Fermi velocity and net spin moment per atom across a set of crystals of space group P4/mmm

For 9 crystals of space group P4/mmm, the table gives Fermi velocity and net spin moment per atom as calculated with PW91 in FLEUR MaX-R8.1. The crystal structures were relaxed beforehand with another method, PBEsol. Mean atomic masses are taken from the formula and are not results of the calculations.

| crystal | mean atomic mass (u) | mean Fermi velocity (×10⁵ m/s) | net moment per atom (μB) |
|---|---|---|---|
| Eu2TeSe | 128 | 1.5 | 3.5 |
| Co2RhRu | 80 | 3.7 | 0.5 |
| Fe2NiRu | 68 | 2.3 | 1.3 |
| HfVN2 | 64 | 3.8 | 0.3 |
| MnCo3 | 58 | 2.0 | 2.0 |
| Fe2CoNi | 57 | 2.4 | 1.9 |
| Fe3Co | 57 | 3.1 | 2.3 |
| ZrRuN2 | 55 | 3.3 | 0.1 |
| ZrCrN2 | 43 | 5.9 | 0.7 |

- The Fermi velocity is highest for ZrCrN2 (5.9 ×10⁵ m/s) and lowest for Eu2TeSe (1.5 ×10⁵ m/s).
- A tendency is clear: where the Fermi velocity is higher, the net spin moment per atom is mostly smaller.
- Against the trend, the net spin moment per atom of ZrCrN2 (0.7 μB) is larger than that of ZrRuN2 (0.1 μB), even though the Fermi velocity of ZrCrN2 is higher, 5.9 ×10⁵ m/s against 3.3 ×10⁵ m/s.
- The 3 crystals that contain nitrogen have a mean Fermi velocity of 4.3 ×10⁵ m/s, the others one of 2.5 ×10⁵ m/s.